Computed band gap and mean nearest-neighbour distance of films with (100) faces that contain gallium

Here 11 films with (100) faces that contain gallium appear with their band gap and mean nearest-neighbour distance, each computed with PBE using VASP.

| crystal | crystal structure | film | band gap (eV) | mean nearest-neighbour distance (Å) |
|---|---|---|---|---|
| GaPO4(100) | I-4 | 10.0 Å | 3.1 | 1.5951 |
| AlGaWO6(100) | P-42_1m | 4.6 Å | 2.5 | 1.8095 |
| NbGaO4(100) | Cmmm | 6.5 Å | 1.7 | 1.8557 |
| Al4GaAs5(100) | Imm2 | 8.1 Å | 1.2 | 2.4588 |
| Ga2InN3(100) | Cmc2_1 | 15.0 Å | 1.1 | 1.9717 |
| GaInN2(100) | Pmn2_1 | 5.1 Å | 0.5 | 1.9576 |
| Sc5GaN6(100) | C2/m | 13.5 Å | 0.2 | 2.1892 |
| Ga5Sb4As(100) | Imm2 | 6.5 Å | 0.2 | 2.6081 |
| LaAlGa(100) | – | 13 Å, Al at the surface | 0.0 | 2.8469 |
| Ga3As2N(100) | I-4m2 | 5.7 Å | 0.0 | 2.2180 |
| Ga2In3(100) | I4/mmm | 3.4 Å | 0.0 | 3.0470 |

The mean nearest-neighbour distance and the band gap largely move in opposite directions. Al4GaAs5(100) breaks the pattern relative to GaInN2(100). Its mean nearest-neighbour distance is larger (2.4588 Å against 1.9576 Å), and still its band gap is larger (1.2 eV against 0.5 eV). A further counterexample comes from Ga5Sb4As(100) and Ga3As2N(100). The mean nearest-neighbour distance of Ga5Sb4As(100) (2.6081 Å) exceeds that of Ga3As2N(100) (2.2180 Å), yet Ga5Sb4As(100) has a band gap of 0.2 eV, which is larger than the 0.0 eV of Ga3As2N(100). Of all entries, Ga2In3(100) reaches the largest mean nearest-neighbour distance (3.0470 Å), while GaPO4(100) stays at the smallest (1.5951 Å).